**Electron affinity, minimum direct gap and surface energy for a set of films that contain zinc**

The table lists the electron affinity, minimum direct gap and surface energy of 12 films that contain zinc, calculated with PBE in SIESTA.

```
crystal           crystal structure    film  electron affinity (eV)  minimum direct gap (eV)  surface energy (J/m²)
MgZn3Cd2O6(100)                  C2   5.1 Å                    3.97                     1.45                   0.99
Zn2SeS(11-20)                   R3m   5.9 Å                    3.60                     2.34                   0.45
Zn4CdTe5(100)                 I-4m2   8.9 Å                    3.41                     1.80                   0.28
ZnHg2SeS2(11-20)               P3m1   4.2 Å                    3.63                     1.98                   0.22
ZnSe2(110)                     Pa-3   9.0 Å                    4.28                     1.01                   0.35
InGaZnO4(11-20)                 R3m   6.7 Å                    4.63                     1.66                   1.06
ZnCd2Se2S(010)                   Cm   6.3 Å                    3.92                     1.88                   0.38
ZnSiP2(11-20)                   R3m   7.6 Å                    4.56                     0.89                   0.59
ZnO(10-10)                 wurtzite  14.2 Å                    4.61                     1.07                   1.09
MgZnCdO3(11-20)                P3m1   4.7 Å                    3.93                     1.11                   1.57
MgZnCd2Te4(010)                  Cm   6.9 Å                    3.40                     1.89                   0.30
MgZn2O3(010)                   Imm2   9.8 Å                    4.11                     1.89                   1.13
```

- Where the minimum direct gap is larger, the electron affinity is usually smaller.
- The tendency does not hold for InGaZnO4(11-20) and ZnSe2(110). The minimum direct gap of InGaZnO4(11-20) is larger, 1.66 eV against 1.01 eV, but its electron affinity, 4.63 eV, is larger than that of ZnSe2(110), 4.28 eV.
- The largest electron affinity in the table belongs to InGaZnO4(11-20), at 4.63 eV. The smallest electron affinity belongs to MgZnCd2Te4(010), at 3.40 eV.
- The 5 crystals that contain cadmium have a mean electron affinity of 3.73 eV, the others one of 4.20 eV.